### Results for single layers that contain sulfur: mean nearest-neighbour distance, electron affinity, ionisation energy and minimum direct gap

For 6 single layers that contain sulfur, the mean nearest-neighbour distance, electron affinity, ionisation energy and minimum direct gap were computed at the optB86b-vdW level in VASP and are listed here.

```
crystal  mean nearest-neighbour distance (Å)  electron affinity (eV)  ionisation energy (eV)  minimum direct gap (eV)
SnS2                                   2.588                     5.4                    6.88                    1.786
HfS2                                   2.542                     5.3                    6.47                    2.041
MoS2                                   2.406                     4.3                    6.09                    1.759
WMoS4                                  2.409                     4.2                    5.98                    1.776
WS2                                    2.414                     4.0                    5.86                    1.903
SnS                                    2.581                     3.3                    4.67                    1.404
```

Sorted by electron affinity, the crystals stood in exactly the same order as sorted by ionisation energy, without exception. The electron affinity ranged from 3.3 eV for SnS to 5.4 eV for SnS2.